# On the formation energy and mean nearest-neighbour distance of crystals that contain antimony

What follows is a table of 8 crystals that contain antimony together with their formation energy and mean nearest-neighbour distance. The values are not measured but calculated, using PBE as implemented in GPAW. Unlike the other columns, the mean atomic mass requires no calculation of this kind, since it is fixed by the formula alone.

```
crystal          structure  formation energy (eV/atom)  mean atomic mass (u)  mean nearest-neighbour distance (Å)
Cu3WPb3Sb2O14         P321                     −1.1159                 63.63                               1.9784
Al2Ga2SbAs3          P-4m2                     −0.3152                 67.49                               2.5252
Al2In2Sb2AsP            Pm                     −0.2076                 79.13                               2.5797
Ga2In2Sb3As             Cm                     −0.1552                101.16                               2.6474
AuSbTeSe              P3m1                     −0.0073                131.33                               2.9241
In2SbP                R-3m                      0.0062                 95.59                               2.8486
In4SbN3               Pmm2                      0.2445                 77.88                               2.2843
GeSb           zinc blende                      0.2831                 97.19                               2.7908
```

The largest mean nearest-neighbour distance in the table belongs to AuSbTeSe and the smallest to Cu3WPb3Sb2O14, the two values being 2.9241 Å and 1.9784 Å. A tendency can be seen between the two properties, in that a higher mean atomic mass usually comes with a larger mean nearest-neighbour distance. The tendency does not hold everywhere. Compared with In2SbP, Ga2In2Sb3As has the higher mean atomic mass (101.16 u against 95.59 u) but a mean nearest-neighbour distance that is smaller, 2.6474 Å against 2.8486 Å.